Here we collect 12 crystals that contain zirconium together with their volume per atom and density of states near the Fermi level. Every value was calculated with PBEsol, using VASP 6.6.1.

| crystal | volume per atom (Å³) | DOS within 0.2 eV of the Fermi level (states/eV per atom) |
|---|---|---|
| ZrHf3N4 (P4/mmm) | 11.44 | 0.294 |
| Zr2Hf2NbN5 (R-3m) | 11.35 | 0.310 |
| ZrNb3N4 (C2/m) | 10.84 | 0.318 |
| Zr5CN4 (R-3m) | 12.01 | 0.326 |
| ZrTiS4 (R-3m) | 17.12 | 0.409 |
| ZrHfRu4Si4 (P4/mmm) | 15.23 | 0.424 |
| Zr4C3 (R-3m) | 14.58 | 0.430 |
| ZrPtSi2 (Pmc2_1) | 16.20 | 0.498 |
| ZrHf2WSi4 (Pmm2) | 16.68 | 0.505 |
| ZrAg5 (F-43m) | 17.86 | 0.649 |
| ZrTe (rock salt) | 24.36 | 0.982 |
| Zr6ZnPt (Pm-3) | 19.72 | 1.262 |

- Crystals with a larger volume per atom mostly have a higher density of states near the Fermi level as well.
- ZrHf3N4 and ZrNb3N4 go against the tendency. Although the volume per atom of ZrHf3N4 is larger (11.44 Å³ versus 10.84 Å³), its density of states near the Fermi level is lower than that of ZrNb3N4 (0.294 states/eV per atom versus 0.318 states/eV per atom).
- The mean density of states near the Fermi level is 0.312 states/eV per atom for the 4 crystals that contain nitrogen and 0.645 states/eV per atom for all the others.

Whether all of these crystals can be made is not something these calculations reveal. Some exist only on paper.